Crystals that contain phosphorus: minimum direct gaps

Calculations with TPSS in Quantum ESPRESSO gave minimum direct gaps for 13 crystals that contain phosphorus, as tabulated below. Structural relaxation was done separately, with r2SCAN, before these runs. The mean atomic mass is not a calculated result. It follows from the formula.

\begin{tabular}{lrr}
\hline
crystal & mean atomic mass (u) & minimum direct gap (eV) \\
\hline
Ba3AlPO7 (P6\_3mc) & 48.5 & 3.84 \\
CsBe4P3 (P4/mmm) & 32.7 & 0.97 \\
K3P (P6\_3/mmc) & 37.1 & 0.43 \\
TaNbP2O10 (Pm) & 35.4 & 2.27 \\
Ba3BPO7 (P6\_3mc) & 47.1 & 4.00 \\
CsCd4P3 (P4/mmm) & 84.4 & 0.62 \\
Al3P2N (P3m1) & 26.2 & 0.36 \\
B2PN (P3m1) & 16.7 & 1.22 \\
RuP2 (Pnnm) & 54.3 & 1.00 \\
B4PN3 (Cm) & 14.5 & 2.21 \\
Al2BP3 (P3m1) & 26.3 & 1.20 \\
Y2CdP2Br2 (R3m) & 73.1 & 0.59 \\
Al3BP2N2 (P-4m2) & 22.7 & 0.53 \\
\hline
\end{tabular}

Values of minimum direct gap range from 0.36 eV for Al3P2N to 4.00 eV for Ba3BPO7. Minimum direct gap does not follow mean atomic mass in any clear way across this table. The 3 entries that contain oxygen have an average minimum direct gap of 3.37 eV, compared with 0.91 eV for all other entries. Some of these crystals exist only on paper. Calculations of this kind cannot show whether all of them can be made.